Calculated volume per atom and formation energy for crystals of space group Cm

Here are 10 crystals of space group Cm with their volume per atom and formation energy. The values were calculated with MACE-MPA-0, using MACE 0.3.16.

\begin{tabular}{lrr}
\hline
crystal & volume per atom (Å³) & formation energy (eV/atom) \\
\hline
Ge7Sn5 & 28.2 & 0.0644 \\
HfCdO3 & 12.9 & -2.5923 \\
AlGa3In2As5P & 25.1 & -0.3261 \\
Y3ScSi6N8O6 & 11.8 & -2.1539 \\
Mg2ZnCd2O5 & 14.0 & -1.8587 \\
ScAlInN3 & 13.6 & -1.0004 \\
HfMoAs4 & 18.3 & -0.4367 \\
Mg2ZnCdSe4 & 27.0 & -0.9562 \\
Hf2Ti4C3N3 & 10.6 & -1.3882 \\
AlGa3In2As6 & 25.6 & -0.3240 \\
\hline
\end{tabular}

On the whole, the volume per atom goes up with the formation energy: where the formation energy is higher, the volume per atom is mostly larger too. Compare AlGa3In2As5P with Mg2ZnCdSe4: the formation energy is −0.3261 eV/atom for AlGa3In2As5P and −0.9562 eV/atom for Mg2ZnCdSe4, so AlGa3In2As5P has the higher formation energy. Even so, its volume per atom of 25.1 Å³ is smaller than the 27.0 Å³ of Mg2ZnCdSe4. The volume per atom is largest for Ge7Sn5 (28.2 Å³) and smallest for Hf2Ti4C3N3 (10.6 Å³).